Calculated effective electron mass, formation energy and volume per atom of crystals of space group R-3 that contain oxygen

We calculated the effective electron mass, formation energy and volume per atom of 8 crystals of space group R-3 that contain oxygen at the PBEsol level with VASP 6.6.1. The values are listed in the table below. Unlike the other columns, the mean atomic mass is obtained from the formula alone and not from the calculations.

| crystal | electron mass (mₑ) | formation energy (eV/atom) | mean atomic mass (u) | volume per atom (Å³) |
|---|---|---|---|---|
| Y2TeO6 | 0.7 | -2.5368 | 44.6 | 17.2 |
| Sc2TeO6 | 0.8 | -2.4560 | 34.8 | 14.6 |
| La2TeO6 | 0.9 | -2.5446 | 55.7 | 14.2 |
| CaPbC2O6 | 1.2 | -1.9046 | 36.7 | 13.3 |
| Sc3BiO6 | 1.4 | -2.9984 | 44.0 | 12.5 |
| La4Hf3O12 | 1.5 | -3.6395 | 67.5 | 13.3 |
| Mg2TiSiO6 | 1.9 | -2.9360 | 22.1 | 9.5 |
| La4ZrHf2O12 | 2.2 | -3.6146 | 62.9 | 13.4 |

The effective electron mass ranges from 0.7 mₑ for Y2TeO6 to 2.2 mₑ for La4ZrHf2O12. Crystals with a larger effective electron mass generally have a smaller volume per atom, although the trend is not without exceptions. The trend does not hold for La4ZrHf2O12 and Sc3BiO6. The effective electron mass is larger for La4ZrHf2O12 (2.2 mₑ) than for Sc3BiO6 (1.4 mₑ), but the volume per atom of La4ZrHf2O12, 13.4 Å³, is larger than the 12.5 Å³ of Sc3BiO6. The effective electron mass neither rises nor falls consistently on going down the group in the series Sc2TeO6 0.8 mₑ, Y2TeO6 0.7 mₑ, La2TeO6 0.9 mₑ.